**Results for crystals of space group I4/mmm: densities of states near the Fermi level**

For 9 crystals of space group I4/mmm, the table gives the densities of states near the Fermi level. These are calculated values, obtained with LDA in GPAW 26.7.0. The crystal structures were relaxed beforehand with r2SCAN. The mean atomic mass is not a result of the calculations. It follows directly from the formula.

```
crystal     mean atomic mass (u)  DOS within 0.2 eV of the Fermi level (states/eV per atom)
YScAl2As4                     61                                                      0.274
Ag3Sn                        111                                                      0.297
TiGa5Cu2                      65                                                      0.309
InNi2Cu                       74                                                      0.362
ScAl2GaAs4                    59                                                      0.409
TiMn2Ga5                      63                                                      0.433
HfNi2Si2                      70                                                      0.519
ZrCo2Si2                      53                                                      0.544
BaFe2As2                      80                                                      0.668
```

We see no clear trend linking the density of states near the Fermi level to the mean atomic mass in this set. The density of states near the Fermi level is highest for BaFe2As2, with 0.668 states/eV per atom, and lowest for YScAl2As4, with 0.274 states/eV per atom.